We consider 7 films with (111) faces. Their mean nearest-neighbour distance and surface energy were calculated with UPET at the PET-OMAD-S level and are listed below.

| crystal | crystal structure | film | mean nearest-neighbour distance (Å) | surface energy (J/m²) |
|---|---|---|---|---|
| K(111) | bcc | 21.4 Å | 4.4195 | 0.106 |
| In(111) | fcc | 10.7 Å | 3.2592 | 0.394 |
| LuIn3(111) | Cu3Au type | 7.8 Å | 3.1497 | 0.687 |
| HfAl3(111) | Cu3Au type | 11.7 Å | 2.8161 | 1.217 |
| HgPt3(111) | Cu3Au type | 9.2 Å | 2.7613 | 1.163 |
| Cu3Au(111) | Cu3Au type | 4.3 Å | 2.5578 | 1.376 |
| Al2Au(111) | antifluorite | 3.5 Å | 2.5149 | 0.948 |

On the whole, the crystals with the larger mean nearest-neighbour distance are those with the lower surface energy. Not every pair follows this pattern. For HfAl3(111) the mean nearest-neighbour distance is 2.8161 Å and for Al2Au(111) it is 2.5149 Å, so HfAl3(111) has the larger mean nearest-neighbour distance, yet the surface energy of HfAl3(111), 1.217 J/m², is higher than the 0.948 J/m² of Al2Au(111). Cu3Au(111) shows the highest surface energy in the table (1.376 J/m²), while the lowest belongs to K(111) (0.106 J/m²).